**Calculated values of volume per atom, electronic permittivity, birefringence and formation energy for crystals that contain carbon**

For 19 crystals that contain carbon, the table gives the volume per atom, electronic permittivity, birefringence and formation energy as we calculate them with PBEsol, using the unnamed code.

| crystal | structure | volume per atom (Å³) | electronic relative permittivity | birefringence, extraordinary less ordinary index | formation energy (eV/atom) |
|---|---|---|---|---|---|
| AgCSN | R3m | 21.68 | 3.80 | 0.3056 | 0.2757 |
| CuCSN | P6_3mc | 16.60 | 5.04 | 0.5872 | 0.1623 |
| CuCSN | R3m | 16.60 | 5.05 | 0.5783 | 0.1626 |
| KSrCO3F | P-6m2 | 15.85 | 2.38 | -0.1211 | -2.4825 |
| In2C3N6 | R-3c | 14.12 | 4.18 | 0.6439 | 0.0236 |
| YGaCO | P6_3mc | 13.46 | 7.85 | -0.3518 | -1.3894 |
| YAlCO | P6_3mc | 13.20 | 7.53 | -0.3834 | -1.6912 |
| CdCN2 | R-3m | 13.02 | 4.62 | 0.7386 | 0.0636 |
| GeC | P3m1 | 11.88 | 8.08 | 0.0384 | 0.3642 |
| ZnCdC2N4 | P-3m1 | 11.72 | 4.82 | 0.8017 | 0.0391 |
| ZnCdC2N4 | R-3m | 11.72 | 4.82 | 0.8023 | 0.0389 |
| Si7SnC8 | P3m1 | 10.99 | 7.54 | 0.0893 | -0.0682 |
| Si7GeC8 | P3m1 | 10.52 | 7.29 | 0.0618 | -0.1875 |
| SiC | wurtzite | 10.34 | 7.14 | 0.0708 | -0.2710 |
| SiC | zinc blende | 10.34 | 7.06 | 0.0000 | -0.2730 |
| SiC | P3m1 | 10.33 | 7.19 | 0.0555 | -0.2740 |
| SiC | P6_3mc | 10.33 | 7.16 | 0.0576 | -0.2742 |
| MgCO3 | R-3c | 9.31 | 2.82 | -0.1925 | -2.1233 |
| BeCN2 | I-42d | 6.07 | 4.82 | 0.0252 | -0.5436 |

In most cases, a higher birefringence goes with a higher formation energy. The tendency does not hold for In2C3N6 and GeC. Although In2C3N6 has the higher birefringence of the two, 0.6439 against 0.0384, its formation energy of 0.0236 eV/atom is lower than the 0.3642 eV/atom of GeC. The mean birefringence comes to 0.7809 for the 3 crystals that contain cadmium and to 0.0916 for the others. The birefringence ranges from -0.3834 for YAlCO to 0.8023 for ZnCdC2N4 (R-3m).